The table gives the maximum atomic spin moment and degree of spin polarisation near the Fermi level of 11 crystals of three elements, all of which I computed at the PBE+rVV10L level using VASP.

\begin{tabular}{lrrr}
\hline
crystal & structure & max. spin moment of an atom (μB) & degree of spin polarisation (\%) \\
\hline
V3Ge4Sn & P-43m & 1.014 & 88.96 \\
Mn2FeCo & P4/mmm & 2.771 & 79.75 \\
Co6NiPt & P4/mmm & 1.732 & 71.83 \\
Fe6NiPt & P4/mmm & 2.774 & 62.03 \\
Mn2FePt & P4/mmm & 3.674 & 51.45 \\
Mn2FeNi & P4/mmm & 3.467 & 35.70 \\
HfMoSe4 & P4/mmm & 1.726 & 24.98 \\
Hf2CrN3 & P-3m1 & 2.013 & 10.92 \\
VWSi & half-Heusler & 1.040 & 10.00 \\
MnZnNi2 & Pmmm & 3.375 & 3.51 \\
VMoSi & half-Heusler & 1.165 & 2.75 \\
\hline
\end{tabular}

I find no clear relation between the degree of spin polarisation near the Fermi level and the maximum atomic spin moment in this set. The maximum atomic spin moment ranges from 1.014 μB for V3Ge4Sn to 3.674 μB for Mn2FePt. The mean maximum atomic spin moment is 3.322 μB for the 4 crystals that contain manganese and 1.638 μB for those that do not.